**Shear modulus and transverse speed of sound across a set of crystals that contain tungsten**

Calculated with PET-OMat-S in UPET, the shear modulus and transverse speed of sound of 14 crystals that contain tungsten are collected in the table below.

```
crystal     structure  shear modulus (GPa)  transverse speed of sound (km/s)
Cd3WN4         Pmn2_1                36.80                             2.207
Ti2CoW         P4/mmm                60.75                             2.516
SrNiWPbO6       F-43m                63.85                             2.804
PtW            P4/nmm                85.36                             2.070
Nb3WO8           Cmmm                91.28                             3.719
Nb3WC2             Cm               100.94                             3.222
V3Ir4W           Imm2               103.14                             2.533
Co4W             I4/m               109.68                             3.016
Co4CuIrWMo         Pm               112.27                             2.947
NbV3W2C3           R3               117.70                             3.441
W3Si5Ge            Cm               151.45                             3.870
W3MoSi7Ge        Amm2               152.73                             4.086
Co3Ir3W2         Amm2               157.35                             3.008
Hf3W5N8          Pmm2               170.67                             3.350
```

Of all entries, Hf3W5N8 shows the highest shear modulus and Cd3WN4 the lowest, with 170.67 GPa and 36.80 GPa respectively. Crystals with a higher transverse speed of sound mostly have a higher shear modulus as well. The tendency does not hold for Nb3WO8 and Co3Ir3W2. Of the two, Nb3WO8 has the higher transverse speed of sound (3.719 km/s against 3.008 km/s), while its shear modulus is lower: 91.28 GPa against 157.35 GPa.